The table that follows reports the density of states near the Fermi level, volume per atom and lattice parameter c of 9 crystals of space group I4/mmm that contain boron, each calculated with PBEsol in GPAW.

| crystal | DOS within 0.2 eV of the Fermi level (states/eV per atom) | volume per atom (Å³) | c (Å) |
|---|---|---|---|
| LuNi2GeB2 | 0.376 | 12.574 | 9.74 |
| LaNi2B2C | 0.373 | 11.402 | 9.75 |
| CeNi2B2C | 0.976 | 10.880 | 10.13 |
| LaCo2B2 | 0.429 | 12.871 | 10.13 |
| LaRh2B2C | 0.374 | 12.759 | 10.30 |
| BaRh2B2 | 0.256 | 17.119 | 11.31 |
| BaIr2B2 | 0.254 | 17.329 | 11.32 |
| Li2BC2 | 0.264 | 9.617 | 11.81 |
| BaPt2B2 | 0.279 | 17.281 | 11.98 |

There is a broad tendency for the lattice parameter c to be smaller in crystals whose density of states near the Fermi level is higher. Compare CeNi2B2C with LuNi2GeB2. The density of states near the Fermi level is higher for CeNi2B2C (0.976 states/eV per atom against 0.376 states/eV per atom), but the lattice parameter c of CeNi2B2C is larger (10.13 Å against 9.74 Å). Of all the entries, CeNi2B2C reaches the highest density of states near the Fermi level, 0.976 states/eV per atom, whereas BaIr2B2 shows the lowest, 0.254 states/eV per atom. The 3 crystals that contain nickel have a mean density of states near the Fermi level of 0.575 states/eV per atom, while the others average 0.309 states/eV per atom.